The table collects calculated band gaps for 10 crystals that contain lithium. The method was PBE+D3(BJ), and the program CP2K 2026.2. The crystal structures had been relaxed beforehand with another method, PBEsol. Unlike the other columns, the mean atomic mass was not calculated but taken from the formula.

```json
[
  {"crystal": "LiZn (P4_2/mmc)", "band gap (eV)": 0.000, "mean atomic mass (u)": 36.16},
  {"crystal": "LiC6 (P6/mmm)", "band gap (eV)": 0.000, "mean atomic mass (u)": 11.29},
  {"crystal": "Li5AsO (F-43m)", "band gap (eV)": 0.425, "mean atomic mass (u)": 17.95},
  {"crystal": "Li5PO (F-43m)", "band gap (eV)": 0.631, "mean atomic mass (u)": 11.67},
  {"crystal": "Sr2Li2TeC (Pmn2_1)", "band gap (eV)": 0.708, "mean atomic mass (u)": 54.79},
  {"crystal": "LiAgTe (half-Heusler)", "band gap (eV)": 0.776, "mean atomic mass (u)": 80.80},
  {"crystal": "Li2TeO4 (Cmcm)", "band gap (eV)": 2.301, "mean atomic mass (u)": 29.35},
  {"crystal": "LiP2HO6 (R32)", "band gap (eV)": 3.108, "mean atomic mass (u)": 16.59},
  {"crystal": "Li2HCl (P4/mmm)", "band gap (eV)": 4.274, "mean atomic mass (u)": 12.58},
  {"crystal": "NaLiSb2F12 (R-3m)", "band gap (eV)": 4.975, "mean atomic mass (u)": 31.34}
]
```

The band gap and the mean atomic mass of these crystals do not appear to be related in any clear way.